Calculated volume per atom and longitudinal speed of sound for crystals of space group P2/m

In the following table, 15 crystals of space group P2/m are compared by their volume per atom and longitudinal speed of sound. These values come from calculations with MACE-MPA-0 in MACE.

```json
[
  {"crystal": "NbCrMo2N4", "volume per atom (Å³)": 9.9, "longitudinal speed of sound (km/s)": 8.1},
  {"crystal": "MnFeCoNi", "volume per atom (Å³)": 11.2, "longitudinal speed of sound (km/s)": 5.6},
  {"crystal": "MnFe2Co2Ni7", "volume per atom (Å³)": 11.3, "longitudinal speed of sound (km/s)": 6.2},
  {"crystal": "YSc2InN4", "volume per atom (Å³)": 12.6, "longitudinal speed of sound (km/s)": 7.6},
  {"crystal": "ScInCu2O4", "volume per atom (Å³)": 13.8, "longitudinal speed of sound (km/s)": 5.6},
  {"crystal": "FeNiS4", "volume per atom (Å³)": 14.0, "longitudinal speed of sound (km/s)": 6.8},
  {"crystal": "InCu2BiO4", "volume per atom (Å³)": 15.7, "longitudinal speed of sound (km/s)": 4.4},
  {"crystal": "NbMo3", "volume per atom (Å³)": 16.3, "longitudinal speed of sound (km/s)": 6.6},
  {"crystal": "TaNbMo2", "volume per atom (Å³)": 16.8, "longitudinal speed of sound (km/s)": 5.6},
  {"crystal": "TaMoAs4", "volume per atom (Å³)": 17.7, "longitudinal speed of sound (km/s)": 5.4},
  {"crystal": "Y4SbClO4", "volume per atom (Å³)": 18.7, "longitudinal speed of sound (km/s)": 4.8},
  {"crystal": "NaV2S4", "volume per atom (Å³)": 19.1, "longitudinal speed of sound (km/s)": 4.4},
  {"crystal": "Cd2Sn4Se3S3", "volume per atom (Å³)": 25.1, "longitudinal speed of sound (km/s)": 3.7},
  {"crystal": "Sn4Te2SeS", "volume per atom (Å³)": 29.5, "longitudinal speed of sound (km/s)": 3.4},
  {"crystal": "Pb4TeSeS2", "volume per atom (Å³)": 30.1, "longitudinal speed of sound (km/s)": 3.1}
]
```

Among these crystals, the longitudinal speed of sound is highest for NbCrMo2N4 (8.1 km/s) and lowest for Pb4TeSeS2 (3.1 km/s). Crystals with a larger volume per atom mostly have a lower longitudinal speed of sound, although this is a tendency and not a strict rule. FeNiS4 and MnFeCoNi go against this tendency. FeNiS4 has the larger volume per atom of the two (14.0 Å³ against 11.2 Å³), but its longitudinal speed of sound (6.8 km/s) is higher than that of MnFeCoNi (5.6 km/s). Likewise, NbMo3 does not follow the pattern when it is compared with ScInCu2O4. With 16.3 Å³ for NbMo3 and 13.8 Å³ for ScInCu2O4, NbMo3 has the larger volume per atom, but its longitudinal speed of sound is higher (6.6 km/s against 5.6 km/s). The 3 crystals that contain selenium have a mean longitudinal speed of sound of 3.4 km/s, while the others have a mean longitudinal speed of sound of 5.9 km/s.

Calculations of this kind say nothing about whether all of these crystals can be made, and a few of them are known only on paper.